## Calculated outward shift of the neighbours and maximum gap near the Fermi level of point defects in crystals that contain tellurium

For 8 point defects in crystals that contain tellurium, the outward shift of the neighbours and maximum gap near the Fermi level were calculated with r2SCAN, using GPAW 26.7.0, and the results are collected in the following table.

| crystal | crystal structure | defect | mean outward shift of neighbours (Å) | max. gap near the Fermi level (eV) |
|---|---|---|---|---|
| K2Te | antifluorite | Te vacancy, cell of 23 atoms | 0.0 | 1.80 |
| WTeSe | – | Te vacancy, sheet, cell of 35 atoms | -0.1 | 1.19 |
| WTeS | – | S vacancy, sheet, cell of 35 atoms | 0.0 | 0.92 |
| GeSb2Te2Se2 | – | Sb-on-Ge antisite, sheet, cell of 28 atoms | 0.1 | 0.83 |
| Zn2TeS | R3m | Zn-on-Te antisite, cell of 28 atoms | -0.2 | 0.79 |
| Ga7Te10 | R32 | Te vacancy (site 1 of 5), cell of 33 atoms | -0.4 | 0.51 |
| GeTe | R3m | Te vacancy, cell of 31 atoms | -0.3 | 0.41 |
| Ge4SnTe3Se2 | Cm | Ge-on-Se antisite (site 2 of 2), cell of 30 atoms | -0.2 | 0.29 |

Of the crystals listed, the Sb-on-Ge antisite in GeSb2Te2Se2 has the largest outward shift of the neighbours (0.1 Å), while the Te vacancy in Ga7Te10 has the smallest outward shift of the neighbours (-0.4 Å). Crystals with a larger maximum gap near the Fermi level are generally found to have a larger outward shift of the neighbours as well, although the trend is not followed in every case. The trend does not hold for the Te vacancy in WTeSe and the Sb-on-Ge antisite in GeSb2Te2Se2: although the Te vacancy in WTeSe has the larger maximum gap near the Fermi level of the two (1.19 eV against 0.83 eV), its outward shift of the neighbours of -0.1 Å is smaller than the 0.1 Å of the Sb-on-Ge antisite in GeSb2Te2Se2.